## Computed values for crystals of space group Cm: shear modulus and density

Calculations with PET-OMat-S in UPET give the shear modulus and density for each of the 15 crystals of space group Cm in the table.

| crystal | shear modulus (GPa) | density (g/cm³) |
|---|---|---|
| La2Ga3In9 | 22 | 6.885 |
| TiWSnTe6 | 11 | 7.064 |
| Ni7RuSi8 | 70 | 6.177 |
| NiPd2Pt2 | 56 | 15.051 |
| GaAgHg2Se3S | 16 | 6.458 |
| ZnBe2CdTeSe3 | 29 | 5.058 |
| InAgSn | 6 | 7.862 |
| ScAl3GaInN6 | 81 | 4.461 |
| Nb3AlC2N2 | 108 | 6.724 |
| GaIn4Sb3As2 | 22 | 5.365 |
| Cd6TeSe2S3 | 16 | 5.048 |
| AlGa2In2As5 | 32 | 4.933 |
| NiCu2Pt | 62 | 12.508 |
| Al3In3As4P2 | 33 | 4.293 |
| Zn4Be2Se3S3 | 36 | 4.293 |

The density does not rise or fall with the shear modulus in any consistent manner here.